## Density and volume per atom of crystals that contain copper

Below are 10 crystals that contain copper. The density and volume per atom in the table come from AM05+U calculations run in VASP 6.6.1. The calculations do not produce the mean atomic mass. It is taken from the formula.

<table>
<tr><th>crystal</th><th>structure</th><th>density (g/cm³)</th><th>mean atomic mass (u)</th><th>volume per atom (Å³)</th></tr>
<tr><td>GaCdCuO3</td><td>P3m1</td><td>7.39</td><td>48.95</td><td>11.005</td></tr>
<tr><td>CuO</td><td>P4_2/mmc</td><td>6.36</td><td>39.77</td><td>10.377</td></tr>
<tr><td>CuSe</td><td>P4_2/mmc</td><td>5.72</td><td>71.26</td><td>20.691</td></tr>
<tr><td>ScGaCu2O4</td><td>P-3m1</td><td>5.38</td><td>38.22</td><td>11.805</td></tr>
<tr><td>Ga2Cu2Se3S</td><td>C2</td><td>5.34</td><td>66.94</td><td>20.799</td></tr>
<tr><td>GaCuSeS</td><td>Cc</td><td>5.08</td><td>61.08</td><td>19.978</td></tr>
<tr><td>YCuSO</td><td>Pmm2</td><td>4.98</td><td>50.13</td><td>16.722</td></tr>
<tr><td>NbCu3S4</td><td>P-43m</td><td>4.19</td><td>51.47</td><td>20.408</td></tr>
<tr><td>Al2CuAgS4</td><td>I-42m</td><td>3.78</td><td>44.20</td><td>19.434</td></tr>
<tr><td>ScAlCuAgS4</td><td>I-4</td><td>3.75</td><td>46.45</td><td>20.567</td></tr>
</table>

CuO sits at the low end with a volume per atom of 10.377 Å³, and Ga2Cu2Se3S at the high end with 20.799 Å³. There is a tendency for the volume per atom to be larger where the mean atomic mass is higher. Compare GaCdCuO3 with Al2CuAgS4: at 48.95 u against 44.20 u, the mean atomic mass of GaCdCuO3 is higher, while its volume per atom of 11.005 Å³ is smaller than the 19.434 Å³ of Al2CuAgS4. The comparison of GaCuSeS with ScAlCuAgS4 likewise goes against the trend. The mean atomic mass of GaCuSeS is higher (61.08 u vs. 46.45 u), yet the volume per atom of GaCuSeS is smaller (19.978 Å³ vs. 20.567 Å³). For the 4 crystals that contain oxygen, the mean volume per atom comes to 12.477 Å³, compared with 20.313 Å³ for all other entries.